Below are the Fermi velocity and volume per atom for 7 crystals of space group P3m1. I obtained every value from PBEsol calculations run in the unnamed plane-wave code.

<table>
<tr><th>crystal</th><th>mean Fermi velocity (×10⁵ m/s)</th><th>volume per atom (Å³)</th></tr>
<tr><td>InAgAuSn</td><td>10.576</td><td>22.10</td></tr>
<tr><td>TiSnTe</td><td>4.317</td><td>22.84</td></tr>
<tr><td>TiSnSe</td><td>4.104</td><td>20.33</td></tr>
<tr><td>TiSnO</td><td>4.027</td><td>18.76</td></tr>
<tr><td>TiSnS</td><td>3.956</td><td>18.97</td></tr>
<tr><td>TaMoCO</td><td>3.824</td><td>10.70</td></tr>
<tr><td>Co2CuW</td><td>2.718</td><td>12.24</td></tr>
</table>

The Fermi velocity ranges from 2.718 ×10⁵ m/s for Co2CuW to 10.576 ×10⁵ m/s for InAgAuSn. I see a general tendency for a higher Fermi velocity to go with a larger volume per atom. The trend fails for InAgAuSn and TiSnTe. InAgAuSn leads in Fermi velocity, 10.576 ×10⁵ m/s to 4.317 ×10⁵ m/s, and yet its volume per atom of 22.10 Å³ is smaller than the 22.84 Å³ of TiSnTe. In the series TiSnO 4.027 ×10⁵ m/s, TiSnS 3.956 ×10⁵ m/s, TiSnSe 4.104 ×10⁵ m/s, TiSnTe 4.317 ×10⁵ m/s, only one element changes, moving down a group, but the Fermi velocity does not change in one direction throughout.